The table below lists the elastic constant C12 and elastic constant C13 of 8 crystals of two elements, all calculated with LDA in the unnamed code.

| crystal | structure | C12 (GPa) | C13 (GPa) |
|---|---|---|---|
| ZnHg | P4/mmm | 70.16 | 69 |
| TaP | P-62m | 155.02 | 137 |
| Cu4Pt | R-3m | 150.20 | 131 |
| ZnAg | P4/mmm | 132.93 | 127 |
| Al3Co | P4/mmm | 65.39 | 65 |
| ZnO | wurtzite | 138.61 | 124 |
| GeO2 | P4_12_12 | 1.83 | 11 |
| CdO | wurtzite | 121.38 | 104 |

The elastic constant C13 and the elastic constant C12 broadly rise together: a higher elastic constant C13 usually comes with a higher elastic constant C12. A counterexample is ZnAg, whose elastic constant C13 (127 GPa) is higher than that of ZnO (124 GPa) but whose elastic constant C12 (132.93 GPa) is lower than the value for ZnO (138.61 GPa).